I've put the distance to the site's neighbours and maximum gap near the Fermi level of 8 point defects in crystals that contain zinc into the table below. The figures come from PBE calculations run in GPAW.

```
crystal,crystal structure,defect,mean distance to neighbours (Å),max. gap near the Fermi level (eV)
ZnS,P6_3mc,"25% Cl, +2.4% biaxial strain in the (0001) plane",2.67,0.88
ZnGa2Se4,I-4,"10% Ge, +3% biaxial strain in the (001) plane",2.56,0.86
ZnCd3Te4,P-43m,"As-doped, cell of 32 atoms",2.57,0.66
Zn4Cd4Te7Se,Pm,12.5% Al,2.71,0.63
Zn2TeS,R3m,"P-doped, cell of 28 atoms",2.34,0.56
Zn4Te2SeS,P3m1,"B-doped, cell of 32 atoms",2.26,0.53
Li2Zn2AsP,R3m,"C-doped, +1.2% biaxial strain in the (0001) plane, cell of 24 atoms",2.31,0.49
MgZn3Te4,P-43m,16.7% Ga,2.80,0.45
```

The distance to the site's neighbours is largest for MgZn3Te4 with 16.7% Ga, at 2.80 Å, and smallest for B-doped Zn4Te2SeS, at 2.26 Å. Comparing distance to the site's neighbours with maximum gap near the Fermi level across these crystals, I find no recognisable pattern.